# Films with (001) faces that contain silicon: calculated work function and surface energy

The table lists the work function and surface energy of 15 films with (001) faces that contain silicon, calculated with PBEsol in GPAW 26.7.0.

| crystal | crystal structure | film | work function (eV) | surface energy (J/m²) |
|---|---|---|---|---|
| CoPtSiGe(001) | P2_1 | 16.5 Å | 5.1 | 1.1 |
| Pt2SiGe(001) | P2_1/c | 3.7 Å | 4.9 | 1.1 |
| RuSi(001) | P2_13 | 7.0 Å | 4.8 | 2.4 |
| PdRuSi2(001) | P2_1 | 14.2 Å | 4.7 | 2.0 |
| Ru2Si(001) | Pnma | 7.4 Å | 4.7 | 2.7 |
| CoNiSiGe(001) | P2_1/m | 11.7 Å | 4.5 | 2.0 |
| WSi2(001) | I4/mmm | 11.7 Å | 4.5 | 2.8 |
| MoSi2(001) | I4/mmm | 7.8 Å | 4.5 | 2.6 |
| Ta3SiGe5(001) | C2 | 20.1 Å | 4.4 | 2.0 |
| Si(001) | I4_1/amd | 10.5 Å | 4.4 | 1.0 |
| TiMo2Si6(001) | C222 | 19.4 Å | 4.4 | 2.3 |
| MoSi(001) | P2_13 | 7.3 Å | 4.3 | 2.5 |
| Ta2WSi6(001) | C222 | 13.0 Å | 4.1 | 2.5 |
| TiSiGe(001) | C2/c | 10.8 Å | 4.0 | 1.9 |
| Ti2MoSi6(001) | C222 | 6.5 Å | 3.7 | 2.2 |

The work function and the surface energy show no clear relation in this set. Values of the work function lie between 3.7 eV, for Ti2MoSi6(001), and 5.1 eV, for CoPtSiGe(001).